## Minimum optical phonon frequency, mean nearest-neighbour distance and minimum direct gap of crystals that contain sulfur

For each of 10 crystals that contain sulfur, the table shows the minimum optical phonon frequency, mean nearest-neighbour distance and minimum direct gap. These figures were computed with rev-vdW-DF2, using CP2K.

\begin{tabular}{lrrrr}
\hline
crystal & structure & min. optical phonon at Γ (cm⁻¹) & mean nearest-neighbour distance (Å) & minimum direct gap (eV) \\
\hline
Hf3Se2S4 & P-3m1 & -26 & 2.59 & 0.9 \\
HfS3 & P2\_1/m & 76 & 2.34 & 1.3 \\
SiSnSe2S2 & P2/m & 92 & 2.46 & 0.7 \\
WSeS & P6\_3mc & 19 & 2.46 & 1.7 \\
Zr2Se3S & P3m1 & 28 & 2.65 & 0.9 \\
Pb2SeS & Amm2 & -30 & 2.81 & 0.9 \\
MoSeS & P6\_3mc & 28 & 2.47 & 1.5 \\
Zn2SeS & P-4m2 & 60 & 2.39 & 1.3 \\
HfSeS & P2/m & 41 & 2.59 & 0.7 \\
ZrHfS4 & I-4m2 & 44 & 2.52 & 0.6 \\
\hline
\end{tabular}

As a rule here, the minimum optical phonon frequency is lower in crystals whose mean nearest-neighbour distance is larger. Compare HfSeS with WSeS. With 2.59 Å against 2.46 Å, HfSeS has the larger mean nearest-neighbour distance. Its minimum optical phonon frequency, however, is higher, at 41 cm⁻¹ against 19 cm⁻¹. With 2.46 Å and 2.47 Å, SiSnSe2S2 and MoSeS have almost equal mean nearest-neighbour distances. Their minimum optical phonon frequencies, 92 cm⁻¹ and 28 cm⁻¹, are clearly apart.

Read a negative frequency in the table as an imaginary one. Its presence means this form of the structure is not stable.